### Table of densities of states near the Fermi level for crystals of space group P4mm

For 13 crystals of space group P4mm, the densities of states near the Fermi level were calculated with LDA, using GPAW, and are given below. Before these calculations, all structures had been relaxed with PBEsol. The mean atomic mass in the table was not a result of the calculations but followed from the formula.

```
crystal      DOS within 0.2 eV of the Fermi level (states/eV per atom)  mean atomic mass (u)
TiNbCr2C2                                                        0.429                  44.8
CoSbS3                                                           0.754                  55.4
Cr2Cu2AsP                                                        0.570                  56.2
Ba2VAsN4                                                         0.181                  57.1
Co2Cu2AsP                                                        0.631                  58.5
WMoS6                                                            0.275                  59.0
Al2CuSn                                                          0.329                  59.1
Ba2VBiN4                                                         0.159                  73.8
Li2PbBiP                                                         0.371                  92.2
TiPbSe3                                                          0.143                  98.4
Al2CoPt3                                                         0.675                 116.4
CuAu2Sn                                                          0.280                 144.0
Ti2Ta2NiIr5                                                      0.898                 147.7
```

Of the crystals in the table, Ti2Ta2NiIr5 had the highest density of states near the Fermi level, at 0.898 states/eV per atom, and TiPbSe3 the lowest, at 0.143 states/eV per atom. No clear relation between the mean atomic mass and the density of states near the Fermi level was seen in this table.